Computed volume per atom and formation energy for a set of crystals of space group C222_1

Here the calculated volume per atom and formation energy are shown for 15 crystals of space group C222_1. The values come from PET-MAD-S 1.6 calculations carried out in UPET. The mean atomic mass follows from the formula of each crystal, so it is known before any calculation is run.

```
crystal,mean atomic mass (u),volume per atom (Å³),formation energy (eV/atom)
AlGa2Sb2As,80.8,26.836,-0.320
Al3AsP2,36.3,21.288,-0.692
AlGa2AsN2,44.9,14.301,-0.504
BaSrSi4,56.2,24.304,-0.427
Si2Ge3Sn,65.5,23.572,0.043
BaCaSi4,48.3,23.309,-0.395
AlGaInAs3,72.7,24.618,-0.463
AlGa2AsP2,50.5,21.131,-0.554
Si2Ge3Pb,80.2,24.355,0.129
In3As2P,87.5,27.480,-0.376
Si2C,22.7,12.297,0.417
In3AsP2,80.2,26.593,-0.375
AlGaInSb2P,81.0,27.744,-0.294
GeSnF4,44.6,17.279,-2.297
Si4GeSn,50.6,22.779,0.085
```

The volume per atom mostly follows the mean atomic mass, so that a higher mean atomic mass tends to come with a larger volume per atom. Al3AsP2 and AlGa2AsN2 are one counterexample. The mean atomic mass of AlGa2AsN2 (44.9 u) is higher than that of Al3AsP2 (36.3 u), but the volume per atom of AlGa2AsN2 (14.301 Å³) is smaller than that of Al3AsP2 (21.288 Å³). Looking at the volume per atom column, AlGaInSb2P comes out on top with 27.744 Å³ and Si2C at the bottom with 12.297 Å³.